Each row gives the calculated maximum atomic spin moment and maximum gap near the Fermi level for one of 10 point defects in crystals that contain indium. The calculations used PBE, run in GPAW.

```
crystal,crystal structure,defect,max. spin moment of an atom (μB),max. gap near the Fermi level (eV)
AlInCu2S4,I-4,"Co-doped, cell of 32 atoms",1.71,0.39
In2CdS4,spinel,"P-doped, cell of 28 atoms",0.19,0.54
InNi2SbO6,R3,"Sb-on-Ni antisite (site 2 of 2), cell of 40 atoms",1.56,0.58
Al2InAs2P,Imm2,"Al-on-As antisite (next to 4 Al), cell of 30 atoms",0.17,0.66
LiInS2,I-42d,25% Sb,0.29,0.77
In2TeSe,–,"25% P, sheet",0.16,0.79
GaInTe2,–,"In vacancy (site 2 of 2), sheet, cell of 35 atoms",0.12,1.01
ScAlIn2N4,P-42m,25% Cd,0.08,1.03
ScAlInN3,P3m1,"N vacancy (next to 3 In and 3 Sc), cell of 23 atoms",0.12,1.18
AlIn3O6,R3,"Zn-doped, cell of 40 atoms",0.08,1.36
```

Where the maximum gap near the Fermi level is larger, the maximum atomic spin moment is mostly smaller. An exception is the Sb-on-Ni antisite in InNi2SbO6. With a larger maximum gap near the Fermi level than P-doped In2CdS4 (0.58 eV and 0.54 eV), it has the larger maximum atomic spin moment (1.56 μB and 0.19 μB).